For 18 crystals that contain palladium, the Poisson's ratio, Young's modulus, elastic constant C11 and elastic constant C44 were calculated with MACE-MPA-0 using MACE, and the table gives the results.

| crystal | Poisson's ratio | Young's modulus (GPa) | C11 (GPa) | C44 (GPa) |
|---|---|---|---|---|
| Fe3Co2Pd (P-3m1) | 0.341 | 181.1 | 317.8 | 62 |
| Ni2Pd (CdI2 type) | 0.316 | 207.8 | 312.3 | 73 |
| Fe2PdIr (P4/mmm) | 0.288 | 212.8 | 306.9 | 103 |
| TaPdSi (P-62m) | 0.316 | 231.6 | 285.1 | 144 |
| PdMo3 (Cu3Au type) | 0.391 | 155.3 | 277.9 | 83 |
| FeNi4Pd2Pt (P4mm) | 0.320 | 214.4 | 269.7 | 111 |
| FePd (NiAs type) | 0.331 | 166.8 | 253.0 | 53 |
| Fe2Pd (I4/mmm) | 0.343 | 135.7 | 240.3 | 77 |
| FePd3 (Cu3Au type) | 0.297 | 208.4 | 237.5 | 111 |
| Fe2CoPd (P3m1) | 0.379 | 117.5 | 231.0 | 38 |
| FeCoPd2 (I-4m2) | 0.350 | 157.3 | 206.6 | 97 |
| AlPd3 (Cu3Au type) | 0.333 | 148.5 | 189.3 | 83 |
| MnPd3 (Cu3Au type) | 0.324 | 148.9 | 183.7 | 82 |
| Pd4SiGe3 (I4mm) | 0.364 | 90.9 | 172.9 | 44 |
| LaZnPd2 (P6_3/mmc) | 0.329 | 76.9 | 123.6 | 26 |
| CoPdSn4 (P4/mmm) | 0.343 | 74.8 | 114.1 | 22 |
| NiAu2PdSn4 (P-3m1) | 0.355 | 74.5 | 112.1 | 34 |
| Ag4Hg4Pd (I4/mmm) | 0.415 | 34.6 | 84.5 | 14 |

Of all entries, TaPdSi reaches the highest Young's modulus (231.6 GPa) and Ag4Hg4Pd the lowest (34.6 GPa). The Young's modulus and the elastic constant C44 mostly rise together across the table. Compare Fe3Co2Pd with AlPd3: the Young's modulus is 181.1 GPa against 148.5 GPa, while the elastic constant C44 is 62 GPa against 83 GPa, so Fe3Co2Pd has the lower elastic constant C44 despite the higher Young's modulus. The comparison of Ni2Pd with PdMo3 gives one more exception. Although Ni2Pd has the higher Young's modulus (207.8 GPa against 155.3 GPa), its elastic constant C44 is lower than that of PdMo3 (73 GPa against 83 GPa).